Calculated shear modulus, transverse speed of sound and Poisson's ratio of crystals that contain aluminium

The shear modulus, transverse speed of sound and Poisson's ratio shown here for 11 crystals that contain aluminium are calculated values. The unnamed code was used, with r2SCAN as the method. No calculation is needed for the mean atomic mass, which is given by the formula.

| crystal | mean atomic mass (u) | shear modulus (GPa) | transverse speed of sound (km/s) | Poisson's ratio |
|---|---|---|---|---|
| Al3GaCo4 (Im-3m) | 48.3 | 126 | 4.21 | 0.2400 |
| Al4AsP3 (Amm2) | 34.5 | 50 | 4.29 | 0.2583 |
| Al3Cu (P4/mmm) | 36.1 | 61 | 3.85 | 0.2592 |
| Al5InP6 (Pmm2) | 36.3 | 48 | 4.13 | 0.2648 |
| TiTaAl2 (P4/mmm) | 70.7 | 79 | 3.31 | 0.2669 |
| InAlSb2 (I-42d) | 96.3 | 27 | 2.34 | 0.2672 |
| Al2SiO5 (Cmcm) | 20.3 | 129 | 5.93 | 0.2700 |
| AlGaAsN (P222_1) | 46.4 | 61 | 3.56 | 0.2706 |
| MgAlInO4 (R3m) | 32.9 | 74 | 3.87 | 0.3157 |
| ZrAlC2 (R-3m) | 35.6 | 81 | 3.98 | 0.3244 |
| AlCuPt2 (P3m1) | 120.2 | 73 | 2.28 | 0.3354 |

Among the listed crystals, the transverse speed of sound is highest for Al2SiO5, at 5.93 km/s, and lowest for AlCuPt2, at 2.28 km/s. A tendency can be seen for the mean atomic mass to be lower in crystals whose transverse speed of sound is higher. An exception is found for Al3GaCo4 and Al3Cu: the transverse speed of sound of Al3GaCo4 is higher (4.21 km/s against 3.85 km/s), yet its mean atomic mass is higher (48.3 u against 36.1 u). Another exception is given by Al5InP6 and MgAlInO4. The higher transverse speed of sound is found for Al5InP6 (4.13 km/s against 3.87 km/s), but its mean atomic mass of 36.3 u is higher than the 32.9 u of MgAlInO4.